# Calculated effective electron mass and band gap of crystals with the cubic perovskite structure

This table gives calculated values of the effective electron mass and band gap for 13 crystals with the cubic perovskite structure. The calculations were carried out with PBEsol in FLEUR. Structural relaxation was done separately, with PBE, before the properties were calculated. While the other quantities were calculated, the mean atomic mass is obtained simply from the formula. Measured band gaps are usually larger than those calculated with PBEsol.

| crystal | electron mass (mₑ) | mean atomic mass (u) | band gap (eV) |
|---|---|---|---|
| NaZnF3 | 0.452 | 29.07 | 3.2 |
| KZnF3 | 0.435 | 32.29 | 3.6 |
| YAlO3 | 0.455 | 32.78 | 2.8 |
| TiGeO3 | 0.275 | 33.70 | 1.9 |
| CaSnO3 | 0.198 | 41.36 | 1.3 |
| SrZrO3 | 0.499 | 45.37 | 3.2 |
| CsCaF3 | 0.452 | 46.00 | 6.7 |
| MgTlH3 | 0.242 | 46.34 | 0.7 |
| CaHfO3 | 0.501 | 53.31 | 3.6 |
| SrHfO3 | 0.472 | 62.82 | 3.7 |
| PbZrO3 | 0.270 | 69.28 | 2.2 |
| LiPbI3 | 0.165 | 118.97 | 1.3 |
| CsSrI3 | 0.326 | 120.25 | 3.5 |

Among the crystals in the table, CaHfO3 has the largest effective electron mass, at 0.501 mₑ, and LiPbI3 the smallest, at 0.165 mₑ. As a rule, though not without exceptions, the crystals whose effective electron mass is larger are also those whose band gap is larger. Not every pair follows this rule. With 0.499 mₑ against 0.452 mₑ, SrZrO3 has a larger effective electron mass than CsCaF3, but its band gap is smaller: 3.2 eV compared with 6.7 eV. Averaged over the 3 crystals that contain fluorine, the effective electron mass is 0.446 mₑ. For the remaining crystals the mean is 0.340 mₑ. Although YAlO3 and CsCaF3 are almost equal in effective electron mass, at 0.455 mₑ and 0.452 mₑ, their band gap differs markedly: 2.8 eV against 6.7 eV.